For 6 films with (100) faces that contain germanium, we calculated the work function and density of states near the Fermi level with revPBE, using VASP, and collect the results here. Geometries were relaxed with PBE before the runs reported here.

| crystal | crystal structure | film | work function (eV) | DOS within 0.2 eV of the Fermi level (states/eV per atom) |
|---|---|---|---|---|
| TiTaSiGe(100) | Pmn2_1 | 5.2 Å | 4.3 | 0.901 |
| CoIrSiGe(100) | P2_1 | 9.3 Å | 4.4 | 0.827 |
| CoPtGe2(100) | Pmn2_1 | 3.6 Å | 4.6 | 0.966 |
| Pt2SiGe(100) | Pmma | 9.9 Å | 4.6 | 0.183 |
| ZnAuGe2(100) | Pmn2_1 | 6.0 Å | 4.3 | 0.346 |
| NiGe(100) | Pnma | 10.8 Å | 4.5 | 0.459 |

The highest density of states near the Fermi level in the table belongs to CoPtGe2(100) (0.966 states/eV per atom), the lowest to Pt2SiGe(100) (0.183 states/eV per atom). For these crystals, knowing the density of states near the Fermi level says little about the work function.